For 6 films with (001) faces, we calculated the band gap, ionisation energy and electron affinity with TPSS, running VASP. Here is what came out. Before these calculations, we relaxed all structures with PBEsol.

| crystal | crystal structure | film | band gap (eV) | ionisation energy (eV) | electron affinity (eV) |
|---|---|---|---|---|---|
| TiO2(001) | Pnma | 4.5 Å | 2.35 | 6.4 | 4.0 |
| Si(001) | C2/m | 14.1 Å, H-capped | 0.85 | 4.9 | 4.0 |
| TaInO4(001) | P2/c | 7.8 Å | 2.87 | 6.6 | 3.7 |
| PbS(001) | rock salt | 14.8 Å | 0.78 | 4.2 | 3.4 |
| LuN(001) | rock salt | 11.7 Å | 0.17 | 3.2 | 3.0 |
| HfO2(001) | P2_1/c | 7.8 Å | 4.53 | 7.2 | 2.7 |

Put side by side, the band gap and electron affinity values show no clear pattern.